Calculated density and shear modulus for crystals that contain scandium

Listed below are 15 crystals that contain scandium together with their density and shear modulus. The values come from SevenNet-l3i5 calculations performed in SevenNet 0.13.0. The mean atomic mass column follows from the formula of each crystal and is included for reference.

| crystal | density (g/cm³) | shear modulus (GPa) | mean atomic mass (u) |
|---|---|---|---|
| CaScAl4 (Pmma) | 2.702 | 32.38 | 32.16 |
| ScAlN2O8 (C2) | 2.723 | 19.61 | 19.00 |
| Sc2GaInSi4O14 (C2) | 3.950 | 63.00 | 27.76 |
| ScNbO4 (Cmmm) | 4.537 | 81.08 | 33.64 |
| Sc3InC (Pm-3m) | 4.590 | 53.77 | 52.34 |
| La2ScAlO6 (Cm) | 4.772 | 45.72 | 44.58 |
| ScAlGaInO6 (Cm) | 4.807 | 62.97 | 35.25 |
| Sc5Ga2N7 (C2/m) | 4.942 | 113.71 | 33.02 |
| Sc4InN5 (C2/m) | 5.123 | 115.22 | 36.47 |
| ScAlGa2In2N6 (Cm) | 5.442 | 61.12 | 43.76 |
| ScZn2GaIn2O8 (Pm) | 5.676 | 52.78 | 43.08 |
| ScTaO4 (I-4m2) | 5.925 | 51.15 | 48.32 |
| Lu2ScAlO6 (R-3) | 7.474 | 79.14 | 51.79 |
| ScTaSiGe (Pmc2_1) | 7.954 | 52.39 | 81.66 |
| ScTaInC (P3m1) | 8.707 | 60.01 | 88.18 |

No clear relation between the density and the shear modulus is apparent in this table. The shear moduli range from 19.61 GPa for ScAlN2O8 to 115.22 GPa for Sc4InN5.